Using UPET 0.3.1 with PET-OMat-S, I obtained distance to the site's neighbours and change in volume per atom for 21 point defects in crystals that contain tellurium. These are listed in the table.

```
crystal      crystal structure                                                              defect  mean distance to neighbours (Å)  change in volume (%)
Mg2CdHgTe4                P3m1                                          In-doped, cell of 32 atoms                            2.876                   0.5
Zn3CdTe4                    Pm                                                            8.33% Al                            2.681                   0.7
Mo3Te4                     R-3                                          Ti-doped, cell of 28 atoms                            2.887                   0.8
Ni3TeO6                     R3                                          Ga-doped, cell of 40 atoms                            2.053                   0.0
Pb2TeSe                    P-1                                           P-doped, cell of 32 atoms                            2.975                  -0.8
Cd3TeO6                 P2_1/c                                                             8.33% N                            2.038                   0.8
Pb3TeSeS                  P3m1                                          In-doped, cell of 24 atoms                            3.008                  -1.0
PtTeSe                   P-3m1                                          Fe-doped, cell of 24 atoms                            2.555                  -1.2
PdPtTeS                   Pmm2                                                            12.5% Sb                            2.573                  -0.2
CdPbTeSe                   R3m                                                              25% Al                            2.839                  -1.3
Be3Te2S                     Cc                                          Li-doped, cell of 36 atoms                            2.269                   1.3
MgZnTe2                    R3m                                          Ga-doped, cell of 32 atoms                            2.790                   0.9
ZnCd3Hg2Te6               P3m1                                                            12.5% In                            2.869                   0.4
GeSb2Te4                  R-3m                                          Sn-doped, cell of 28 atoms                            3.129                   0.8
CuAgHgSnTe4                I-4                                          Pd-doped, cell of 40 atoms                            2.633                   0.5
Ni5Te8                   P-3m1                                          Zn-doped, cell of 26 atoms                            2.748                   0.7
Y4TeSe2                   R-3m                                                             12.5% P                            2.761                  -0.1
Cd6TeSe5                  P3m1                                          Ga-doped, cell of 36 atoms                            2.527                  -0.5
Mg2ZnCd3Te6               C222                                          In-doped, cell of 24 atoms                            2.910                   1.1
CdHg2Te2Se                P3m1                                          As-doped, cell of 24 atoms                            2.639                  -0.4
WTeO6                      R-3  Ta-doped, +1% biaxial strain in the (0001) plane, cell of 32 atoms                            1.969                   1.0
```

I see no clear relation between the change in volume per atom and the distance to the site's neighbours in this table. The mean distance to the site's neighbours is 2.020 Å for the 3 crystals that contain oxygen and 2.759 Å for those that do not.